# Calculated band gap, density, effective hole mass and mean nearest-neighbour distance of crystals that contain oxygen

The following table gives calculated values for the band gap, density, effective hole mass and mean nearest-neighbour distance of 9 crystals that contain oxygen. All values come from PBE calculations performed in VASP 6.6.1.

```
crystal            band gap (eV)  density (g/cm³)  hole mass (mₑ)  mean nearest-neighbour distance (Å)
Na4SiGeO6 (Cm)             3.271            2.881            3.89                                1.896
ZrHfTi2O8 (Cmm2)           2.264            5.798            2.55                                1.987
MgSi2GeO6 (R3)             3.568            3.152            1.71                                1.824
LaAlO3 (I4/mcm)            3.566            6.381            1.40                                2.042
Ba2SrTi3O9 (P4mm)          1.791            5.489            1.28                                2.084
ZrAl2PbO6 (I-42m)          2.081            6.994            0.80                                2.013
Zr2TiO6 (P-3m1)            1.893            5.676            0.72                                2.129
TiO2 (fluorite)            1.104            4.693            0.57                                2.094
Ba3CdP2O (P4/mmm)          0.625            4.355            0.35                                2.576
```

Among the crystals in the table, Ba3CdP2O has the largest mean nearest-neighbour distance, at 2.576 Å, while MgSi2GeO6 has the smallest, at 1.824 Å. As a rule, those crystals whose effective hole mass is larger have a mean nearest-neighbour distance that is smaller. Not every pair follows the trend. Na4SiGeO6, whose effective hole mass is larger than that of MgSi2GeO6 (3.89 mₑ versus 1.71 mₑ), has a mean nearest-neighbour distance of 1.896 Å, which is larger than the 1.824 Å found for MgSi2GeO6. The densities here are likely slightly too low, since PBE usually gives volumes a little larger than measured.